For 10 crystals that contain fluorine, the band gaps were calculated with r2SCAN+rVV10. The calculations were run in the unnamed code, and the results are collected in the table. No calculation is needed for the mean atomic mass, which is given by the formula.

```
crystal         structure  mean atomic mass (u)  band gap (eV)
PbF2                 Pnma                 81.73            4.6
HgF2             fluorite                 79.53            1.4
CsPbF3   cubic perovskite                 79.42            3.0
BaF2                 Pnma                 58.44            7.7
LaF3             P6_3/mmc                 48.98            6.8
RbCaF3   cubic perovskite                 36.51            7.4
SrMgF4             Cmc2_1                 31.32            7.7
CaF2                 Pnma                 26.02            8.8
NaF             CsCl type                 20.99            7.1
MgF2                 Pa-3                 20.77            8.0
```

In general, the mean atomic mass is lower where the band gap is larger. An exception is found for BaF2 and NaF: the band gap of BaF2 is larger (7.7 eV against 7.1 eV), yet its mean atomic mass is higher (58.44 u against 20.99 u). The band gap of CaF2, 8.8 eV, is the largest value in the table. At the other end, 1.4 eV is obtained for HgF2.